## Crystals that contain niobium compared by effective electron mass and band gap

The rows hold 7 crystals that contain niobium. Their effective electron mass and band gap are calculated values, obtained with LDA in VASP. The geometries come from an earlier relaxation with PBE. Mean atomic mass comes from the formula alone, not from the calculations.

| crystal | mean atomic mass (u) | electron mass (mₑ) | band gap (eV) |
|---|---|---|---|
| Li2TaNbO6 (R-3) | 38.4 | 0.605 | 2.70 |
| Lu2TaNbSi4O16 (P-4m2) | 41.3 | 1.880 | 2.65 |
| Y2TaNbO8 (Immm) | 48.3 | 1.001 | 2.24 |
| LaNbPb2O6 (Pmm2) | 74.2 | 0.400 | 1.82 |
| NbPb2BiO6 (Pmm2) | 81.2 | 0.541 | 1.46 |
| Li2TaNbS6 (R3) | 48.0 | 0.512 | 0.77 |
| Li2TaNbSe6 (R3) | 76.2 | 0.327 | 0.32 |

The largest effective electron mass belongs to Lu2TaNbSi4O16 (1.880 mₑ), and the smallest effective electron mass to Li2TaNbSe6 (0.327 mₑ). Where the effective electron mass is larger, the band gap is mostly larger too. Compare Lu2TaNbSi4O16 with Li2TaNbO6. The effective electron mass is 1.880 mₑ for Lu2TaNbSi4O16 and 0.605 mₑ for Li2TaNbO6. The band gap is 2.65 eV and 2.70 eV. So Lu2TaNbSi4O16 has the larger effective electron mass and yet the smaller band gap. The 3 crystals that contain lithium have a mean effective electron mass of 0.481 mₑ. The others average 0.956 mₑ. LDA usually gives band gaps below the measured values.